Calculated density and mean nearest-neighbour distance for crystals of space group C2/m

The 8 crystals of space group C2/m in the table come with their density and mean nearest-neighbour distance. These are PET-OMat-S results from UPET 0.3.1. The mean atomic mass is not a calculated result. It follows from the formula.

```
crystal     mean atomic mass (u)  density (g/cm³)  mean nearest-neighbour distance (Å)
TiMo6                      89.08              9.4                                 2.71
Li9Al4                     13.11              1.3                                 2.69
Al3Co2Cu                   43.73              5.7                                 2.48
Sc3GaIn2N6                 43.19              6.1                                 2.24
Ba2LaSbO6                  63.13              6.3                                 2.21
Nb4V2C3N3                  45.96              7.2                                 2.14
ZrTi3N4                    36.36              5.9                                 2.12
HfO2                       70.16              7.9                                 2.00
```

Crystals with a higher mean atomic mass mostly have a higher density as well. Compare Al3Co2Cu (mean atomic mass 43.73 u, density 5.7 g/cm³) with Sc3GaIn2N6 (mean atomic mass 43.19 u, density 6.1 g/cm³). Here the crystal with the higher mean atomic mass has the lower density.

The atoms of Al3Co2Cu are heavier than those of Sc3GaIn2N6. Even so, Al3Co2Cu is less dense. Each atom of Al3Co2Cu takes up 12.731 Å³, while each atom of Sc3GaIn2N6 takes up 11.761 Å³. The larger volume per atom fully accounts for the lower density. The highest density in the table belongs to TiMo6, at 9.4 g/cm³. The lowest belongs to Li9Al4, at 1.3 g/cm³.